**Calculated mean nearest-neighbour distance and density of crystals of two elements**

For 9 crystals of two elements, the mean nearest-neighbour distance and density were determined by calculation. The method was MACE-MPA-0+D3(BJ) and the code was MACE 0.3.16. Unlike the other columns, the mean atomic mass is determined by the formula and not by calculation.

```
crystal     structure  mean atomic mass (u)  mean nearest-neighbour distance (Å)  density (g/cm³)
Li2O     antifluorite                  10.0                               1.9794              2.1
SnO2         P4_2/nmc                  50.2                               2.0459              7.3
ZrO2         P4_2/nmc                  41.1                               2.0891              5.9
InS               R3m                  73.4                               2.5328              4.5
CrBr2            C2/m                  70.6                               2.5349              4.5
AsSe            P-3m1                  76.9                               2.6393              5.7
SrO         CsCl type                  51.8                               2.7054              5.6
InTe              R3m                 121.2                               2.8147              5.7
BiBr3           P-31m                 112.2                               2.8834              5.2
```

A larger mean nearest-neighbour distance is, for the most part, accompanied by a higher mean atomic mass. SrO and InS run counter to this tendency. The mean nearest-neighbour distance of SrO (2.7054 Å) exceeds that of InS (2.5328 Å), whereas the mean atomic mass of SrO (51.8 u) is lower than that of InS (73.4 u). The mean nearest-neighbour distance is largest for BiBr3, at 2.8834 Å, and smallest for Li2O, at 1.9794 Å.